## Table of Poisson's ratio, shear modulus, transverse speed of sound and minimum direct gap for crystals that contain chlorine

Each row is one of 10 crystals that contain chlorine. The columns give the Poisson's ratio, shear modulus, transverse speed of sound and minimum direct gap. These are calculated values (PBEsol, VASP 6.6.1).

```json
[
  {"crystal": "BaSrCl4 (P4/mmm)", "Poisson's ratio": 0.332, "shear modulus (GPa)": 13, "transverse speed of sound (km/s)": 1.99, "minimum direct gap (eV)": 5.0},
  {"crystal": "CsPbBrCl2 (P4/mmm)", "Poisson's ratio": 0.324, "shear modulus (GPa)": 10, "transverse speed of sound (km/s)": 1.48, "minimum direct gap (eV)": 1.5},
  {"crystal": "RbCl (CsCl type)", "Poisson's ratio": 0.259, "shear modulus (GPa)": 12, "transverse speed of sound (km/s)": 1.85, "minimum direct gap (eV)": 5.0},
  {"crystal": "K2CdCl4 (I4/mmm)", "Poisson's ratio": 0.328, "shear modulus (GPa)": 9, "transverse speed of sound (km/s)": 1.84, "minimum direct gap (eV)": 3.6},
  {"crystal": "Mg2PCl (P-6m2)", "Poisson's ratio": 0.337, "shear modulus (GPa)": 18, "transverse speed of sound (km/s)": 2.95, "minimum direct gap (eV)": 1.2},
  {"crystal": "CsKCl2 (Cmcm)", "Poisson's ratio": 0.345, "shear modulus (GPa)": 5, "transverse speed of sound (km/s)": 1.36, "minimum direct gap (eV)": 4.6},
  {"crystal": "CdCl2 (Pnnm)", "Poisson's ratio": 0.317, "shear modulus (GPa)": 14, "transverse speed of sound (km/s)": 1.81, "minimum direct gap (eV)": 2.7},
  {"crystal": "KICl2 (R-3m)", "Poisson's ratio": 0.357, "shear modulus (GPa)": 4, "transverse speed of sound (km/s)": 1.07, "minimum direct gap (eV)": 2.4},
  {"crystal": "BaSr2Cl6 (P-6)", "Poisson's ratio": 0.312, "shear modulus (GPa)": 18, "transverse speed of sound (km/s)": 2.17, "minimum direct gap (eV)": 4.4},
  {"crystal": "KSr2AsCl2 (P-6m2)", "Poisson's ratio": 0.286, "shear modulus (GPa)": 13, "transverse speed of sound (km/s)": 2.02, "minimum direct gap (eV)": 0.5}
]
```

In this table, shear modulus and minimum direct gap show no clear relation.